Listed below are the mean nearest-neighbour distance and minimum optical phonon frequency of 11 crystals that contain oxygen, each of them calculated at the SevenNet-0 level with SevenNet 0.13.0.

\begin{tabular}{lrrr}
\hline
crystal & structure & mean nearest-neighbour distance (Å) & min. optical phonon at Γ (cm⁻¹) \\
\hline
Sc2TiPbO6 & P4/mmm & 2.141 & -412.18 \\
Y2ScAlO6 & P4/mmm & 2.048 & -220.89 \\
BaSrZr2O6 & Fm-3m & 2.289 & -131.25 \\
GaAuO2 & P3m1 & 1.980 & -101.63 \\
LaLuAl2O6 & Imm2 & 1.988 & -79.25 \\
TbY2ClO4 & P4/mmm & 2.367 & -74.44 \\
TaSn2BiO6 & R-3 & 2.127 & -72.59 \\
Mg4ScAlO7 & P6\_3/mmc & 1.968 & 37.46 \\
CuSbC2O6 & R-3 & 1.495 & 69.15 \\
Sr2ZrSnO6 & C2/m & 2.180 & 74.64 \\
SrMg2CO & P3m1 & 2.336 & 128.72 \\
\hline
\end{tabular}

Within this set, SrMg2CO has the highest minimum optical phonon frequency, at 128.72 cm⁻¹, whereas Sc2TiPbO6 has the lowest minimum optical phonon frequency, at -412.18 cm⁻¹. In this table, the mean nearest-neighbour distance and the minimum optical phonon frequency do not appear to be related in any clear way. Sc2TiPbO6 and TaSn2BiO6 share almost the same mean nearest-neighbour distance (2.141 Å as against 2.127 Å), and yet the minimum optical phonon frequency of Sc2TiPbO6, -412.18 cm⁻¹, stands clearly apart from the -72.59 cm⁻¹ of TaSn2BiO6. The 3 crystals that contain scandium have a mean minimum optical phonon frequency of -198.54 cm⁻¹, while the remaining ones have a mean of -23.33 cm⁻¹. Negative values in the phonon table should be read as imaginary frequencies. Wherever they occur, the structure cannot be regarded as stable in this form.